We calculated bulk modulus, volume per atom and density for 13 crystals of three elements with PBEsol, running VASP. The values follow. Mean atomic masses come from the formulas, not from the calculations.

| crystal | bulk modulus (GPa) | volume per atom (Å³) | mean atomic mass (u) | density (g/cm³) |
|---|---|---|---|---|
| ZnHg3Te4 (P-43m) | 43.9 | 32.830 | 147.2 | 7.4 |
| Sr2TeS (P4/mmm) | 41.9 | 31.745 | 83.7 | 4.4 |
| KInSe2 (I4/mcm) | 23.2 | 27.764 | 78.0 | 4.7 |
| Pb4SeS3 (Pmmm) | 58.5 | 26.387 | 125.5 | 7.9 |
| Li2MgPb (P6_3/mmc) | 29.1 | 22.064 | 61.3 | 4.6 |
| CuAg3Br4 (Pm-3m) | 55.4 | 21.858 | 88.3 | 6.7 |
| InNiSb (half-Heusler) | 96.3 | 19.748 | 98.4 | 8.3 |
| Al4AsP3 (Pm-3m) | 103.8 | 16.486 | 34.5 | 3.5 |
| InCuAg (I4mm) | 102.2 | 16.484 | 95.4 | 9.6 |
| Zn2Cu3Pd (P-3m1) | 150.2 | 12.613 | 71.3 | 9.4 |
| ScZrN2 (P4/mmm) | 245.1 | 11.474 | 41.0 | 5.9 |
| TiSi3C4 (P-4m2) | 204.5 | 10.981 | 22.5 | 3.4 |
| GeSn3O8 (R-3) | 220.4 | 10.525 | 46.4 | 7.3 |

Where the density is higher, the mean atomic mass is mostly higher too. GeSn3O8 and Sr2TeS go against this tendency. The density of GeSn3O8 is 7.3 g/cm³ and that of Sr2TeS is 4.4 g/cm³, but the mean atomic mass of GeSn3O8, 46.4 u, is lower than that of Sr2TeS, 83.7 u. Although the atoms of Sr2TeS are heavier than those of GeSn3O8, Sr2TeS is less dense. The reason is the volume per atom, 31.745 Å³ for Sr2TeS against 10.525 Å³ for GeSn3O8. InCuAg and ZnHg3Te4 are also an exception: InCuAg has the higher density (9.6 g/cm³ against 7.4 g/cm³), yet its mean atomic mass is lower (95.4 u against 147.2 u). ZnHg3Te4 has the heavier atoms but is still the less dense of the two, because they take up more room: 32.830 Å³ per atom against 16.484 Å³ for InCuAg. For the 3 crystals that contain copper, the density averages 8.6 g/cm³. The remaining crystals average 5.7 g/cm³.